## Results for films that contain aluminium: ionisation energy, minimum direct gap and electron affinity

Computed values of the ionisation energy, minimum direct gap and electron affinity are given for 12 films that contain aluminium. We used r2SCAN+D3(BJ) within GPAW. We used structures relaxed previously with PBE.

| crystal | crystal structure | film | ionisation energy (eV) | minimum direct gap (eV) | electron affinity (eV) |
|---|---|---|---|---|---|
| Al5In2N7(0001) | – | 15 Å, In at the surface | 2.6 | 0.55 | 2.157 |
| Al5Ga5Sb4As6(11-20) | – | 10 Å, Sb at the surface | 4.9 | 0.87 | 4.212 |
| Al2CS(11-20) | R3m | 6.9 Å | 5.0 | 1.50 | 3.557 |
| AlGaSbAs(11-20) | P3m1 | 8.5 Å | 5.3 | 1.44 | 3.887 |
| AlB2AsP2(11-20) | P3m1 | 8.7 Å | 5.3 | 1.06 | 4.577 |
| AlGaTlP3(010) | Imm2 | 8.0 Å | 5.4 | 1.40 | 4.012 |
| GaAlAs2(11-20) | – | 10 Å, As at the surface | 5.4 | 1.40 | 4.290 |
| AlN(110) | zinc blende | 10.9 Å | 5.8 | 3.34 | 2.729 |
| Al3AsP2(100) | Pmn2_1 | 7.9 Å | 5.9 | 1.90 | 4.259 |
| Al2GaP3(100) | I-4m2 | 7.8 Å | 5.9 | 2.07 | 4.232 |
| GaAlN2(11-20) | P3m1 | 9.5 Å | 6.1 | 2.72 | 3.336 |
| AlH3(11-20) | R-3c | 6.7 Å | 6.8 | 3.12 | 4.037 |

The ionisation energy spans from 2.6 eV for Al5In2N7(0001) to 6.8 eV for AlH3(11-20). We observe a positive trend between the ionisation energy and the minimum direct gap. Exceptions may occur. An exception appears for AlGaTlP3(010) and Al2CS(11-20). Their ionisation energies are 5.4 eV and 5.0 eV, so the ionisation energy of AlGaTlP3(010) is higher. Their minimum direct gaps are 1.40 eV and 1.50 eV, so the minimum direct gap of AlGaTlP3(010) is smaller. The trend likewise fails for GaAlN2(11-20) and AlN(110). With 6.1 eV against 5.8 eV, GaAlN2(11-20) has the higher ionisation energy. The minimum direct gap of GaAlN2(11-20) (2.72 eV) is still smaller than that of AlN(110) (3.34 eV). The ionisation energy barely separates AlN(110) (5.8 eV) from Al3AsP2(100) (5.9 eV). The minimum direct gap does, with 3.34 eV against 1.90 eV.